Band gap and mean nearest-neighbour distance of crystals of two elements

This table lists the band gap and mean nearest-neighbour distance of 10 crystals of two elements. The values were calculated with rev-vdW-DF2 in Quantum ESPRESSO.

<table>
<tr><th>crystal</th><th>structure</th><th>band gap (eV)</th><th>mean nearest-neighbour distance (Å)</th></tr>
<tr><td>GeSe</td><td>rock salt</td><td>0.0</td><td>2.82</td></tr>
<tr><td>NiHg</td><td>CsCl type</td><td>0.0</td><td>2.70</td></tr>
<tr><td>CuPd</td><td>CsCl type</td><td>0.0</td><td>2.59</td></tr>
<tr><td>AuPd3</td><td>Cu3Au type</td><td>0.0</td><td>2.81</td></tr>
<tr><td>GeSe</td><td>Ibam</td><td>0.0</td><td>2.58</td></tr>
<tr><td>SnS2</td><td>P6_3/mmc</td><td>0.0</td><td>2.64</td></tr>
<tr><td>SiH</td><td>P-3m1</td><td>2.0</td><td>1.50</td></tr>
<tr><td>Sn2O3</td><td>R-3</td><td>2.5</td><td>2.11</td></tr>
<tr><td>AlCl3</td><td>R-3</td><td>5.2</td><td>2.34</td></tr>
<tr><td>SF6</td><td>Im-3m</td><td>5.9</td><td>1.59</td></tr>
</table>

- The columns for band gap and mean nearest-neighbour distance show a trend. The mean nearest-neighbour distance mostly decreases as the band gap increases.
- The trend does not hold for AlCl3 and SiH. AlCl3 has a band gap of 5.2 eV, while SiH has 2.0 eV. However, AlCl3 has a mean nearest-neighbour distance of 2.34 Å, which is larger than the 1.50 Å of SiH.
- The table spans values of the mean nearest-neighbour distance from 1.50 Å to 2.82 Å. The top value is found for GeSe (rock salt). The bottom value is found for SiH.